# Oxygen interstitials in crystals that contain carbon: maximum shift of a host atom and defect formation energy

The 14 oxygen interstitials in crystals that contain carbon in the table below are compared by their maximum shift of a host atom and defect formation energy, which were computed with VASP 6.6.1 at the PBEsol level.

\begin{tabular}{lrrrr}
\hline
crystal & crystal structure & defect & max. shift of a host atom (Å) & defect formation energy (eV) \\
\hline
LiC6 & P6/mmm & O interstitial, cell of 43 atoms & 0.74 & -0.357 \\
HfTa4C5 & C2/m & O interstitial, cell of 31 atoms & 0.33 & 1.803 \\
Ti4CN3 & Cmmm & O interstitial, cell of 33 atoms & 0.29 & 2.079 \\
Cr2GeC & P6\_3/mmc & O interstitial, cell of 33 atoms & 0.52 & -0.181 \\
Hf4C3N & Pm-3m & O interstitial, cell of 33 atoms & 0.29 & 0.654 \\
Zr2CO & P4/mmm & O interstitial, cell of 33 atoms & 0.44 & -1.516 \\
Al2CS & R3m & O interstitial, cell of 29 atoms & 0.53 & -1.495 \\
Li2Fe2CS & P4mm & O interstitial, cell of 25 atoms & 1.08 & -0.033 \\
Si3Ge2SnC2 & R3m & O interstitial, cell of 33 atoms & 0.44 & -3.060 \\
TiTaNbC3 & Pm & O interstitial, cell of 25 atoms & 0.26 & 2.079 \\
HfWC & P3m1 & O interstitial, cell of 28 atoms & 2.14 & -2.762 \\
ScTaC2 & R-3m & O interstitial, cell of 29 atoms & 0.15 & 0.414 \\
ZrTaC2 & P4/mmm & O interstitial, cell of 33 atoms & 0.39 & 1.103 \\
C & I4\_1/amd & O interstitial, −1\% biaxial strain in the (001) plane, cell of 33 atoms & 0.40 & 8.044 \\
\hline
\end{tabular}

There is a tendency in the table for a larger maximum shift of a host atom to go together with a lower defect formation energy, even if not every crystal fits it. The O interstitial in C does not follow this trend, however: its maximum shift of a host atom is larger than that of the O interstitial in ScTaC2 (0.40 Å against 0.15 Å), yet its defect formation energy, 8.044 eV, is higher than the 0.414 eV of the O interstitial in ScTaC2.

Only neutral defects are considered, and their energies are relative to the pure elements with which atoms are exchanged.